The table lists 14 crystals of space group Pm-3m. For each crystal it gives the minimum optical phonon frequency, shear modulus and elastic constant C11. All values were calculated with MACE-MPA-0 in MACE.

```
crystal  min. optical phonon at Γ (cm⁻¹)  shear modulus (GPa)  C11 (GPa)
TiFe3N                             89.47                   83      311.4
BaCa3O                           −150.67                    8       26.6
Hf3MoC4                           137.12                  208      639.0
Sc3HfN4                           161.06                  176      446.2
Ta4C                               74.22                   51      324.9
Lu3GaN4                          −147.39                  126      370.8
CdNi3C                            113.87                   64      275.4
V3InN4                           −163.64                   63      310.6
Sc3InN                            137.07                   79      178.5
La3InN                             43.40                   33      105.4
Nb15Al                             97.32                   19      234.9
Ba3SnO                             44.73                   24       73.8
Y3InN                             107.83                   58      150.2
TaNb3N4                          −186.30                   48      617.4
```

Crystals with a higher shear modulus mostly have a higher elastic constant C11 as well. This is a tendency, not a strict rule. An exception: Sc3InN has a shear modulus of 79 GPa, above the 48 GPa of TaNb3N4. Its elastic constant C11, 178.5 GPa, is lower than the 617.4 GPa of TaNb3N4. The elastic constant C11 ranges from 26.6 GPa to 639.0 GPa. The low end is BaCa3O. The high end is Hf3MoC4.

The table lists imaginary phonon frequencies as negative numbers. Any imaginary frequency means the structure is unstable as given.